The 11 point defects in crystals that contain selenium in the following table are characterised by their change in volume per atom and density of states near the Fermi level, each value being the result of a calculation with LDA in CP2K.

| crystal | crystal structure | defect | change in volume (%) | DOS within 0.4 eV of the Fermi level (states/eV per atom) |
|---|---|---|---|---|
| TiSe2 | CdI2 type | 25% P | -7.00 | 0.438 |
| VMoSe3S | P3m1 | 16.7% P, −1% biaxial strain in the (0001) plane | -5.14 | 0.244 |
| TiMoSe4 | P-6m2 | 25% As | -1.68 | 0.642 |
| Bi3Se4 | R-3m | S-doped, cell of 28 atoms | -0.69 | 0.392 |
| GeSeS | P-3m1 | 7.14% In | 0.97 | 0.235 |
| Bi2Se | P-3m1 | Te-doped, cell of 36 atoms | 1.03 | 0.561 |
| MoSnSe4 | P-6m2 | Sb-doped, cell of 24 atoms | 1.11 | 0.329 |
| GeSb2Te2Se2 | R-3m | Br-doped, cell of 28 atoms | 1.69 | 0.429 |
| TiSeS | P-3m1 | 12.5% Bi | 1.90 | 0.402 |
| MoTeSe | Pm | 12.5% Sb | 2.70 | 0.411 |
| ZrTiSe4 | P2/m | 12.5% Bi, −1.5% biaxial strain in the (100) plane | 3.37 | 0.435 |

The change in volume per atom and the density of states near the Fermi level of these crystals do not appear to be related in any clear way. Of the crystals listed, ZrTiSe4 with 12.5% Bi has the largest change in volume per atom, 3.37 %, and TiSe2 with 25% P the smallest, at -7.00 %.